### Results for point defects in crystals that contain iodine: distance to the site's neighbours and maximum gap near the Fermi level

Runs in VASP with r2SCAN gave the distance to the site's neighbours and maximum gap near the Fermi level of the 10 point defects in crystals that contain iodine listed in the table.

\begin{tabular}{lrrrr}
\hline
crystal & crystal structure & defect & mean distance to neighbours (Å) & max. gap near the Fermi level (eV) \\
\hline
Y3C2I & P-3m1 & P-doped, cell of 24 atoms & 2.7129 & 0.48 \\
MnSbSe2I & C2/m & 16.7\% Sn & 2.9898 & 1.02 \\
Cs2TeI6 & Fm-3m & Sb-doped, cell of 36 atoms & 2.9485 & 1.07 \\
Ca2PI & R-3m & 25\% Se & 3.1193 & 1.50 \\
CsBa2PI2 & P-6m2 & S-doped, cell of 24 atoms & 3.3908 & 1.57 \\
BiSeI & Pnma & Br-doped, cell of 24 atoms & 3.0371 & 1.85 \\
NaIO2F2 & Cmcm & Hg-doped, cell of 24 atoms & 2.5671 & 2.43 \\
RbKIBr & P4/mmm & S-doped, cell of 32 atoms & 3.3737 & 3.16 \\
KNa3I4 & Pm-3m & Te-doped, cell of 32 atoms & 3.3452 & 3.46 \\
LiI & rock salt & Br-doped, cell of 32 atoms & 2.8647 & 4.98 \\
\hline
\end{tabular}

Br-doped LiI came out with the largest maximum gap near the Fermi level (4.98 eV), while P-doped Y3C2I had the smallest maximum gap near the Fermi level (0.48 eV). The distance to the site's neighbours and the maximum gap near the Fermi level did not follow each other in any clear way here.